Calculated band gaps for crystals that contain yttrium

This page collects 6 crystals that contain yttrium together with their band gaps, which we calculated with r2SCAN using Quantum ESPRESSO. Before these calculations, all structures were relaxed with PBE. The mean atomic mass is not a result of the calculations but follows directly from the chemical formula.

```
crystal	band gap (eV)	mean atomic mass (u)
YF3 (Pnma)	8.41	36.48
Y2ZnO4 (R3m)	2.74	43.88
Y2Cl3 (C2/m)	0.93	56.83
YScN2 (C2/m)	0.51	40.47
YAlPd (P-62m)	0.00	74.10
YVCoAg (Amm2)	0.00	76.66
```

Crystals with a higher mean atomic mass mostly have a smaller band gap, although the trend is not strict. The tendency does not hold for Y2ZnO4 and YScN2. Although the mean atomic mass of Y2ZnO4 is higher (43.88 u against 40.47 u), its band gap is larger than that of YScN2 (2.74 eV against 0.51 eV).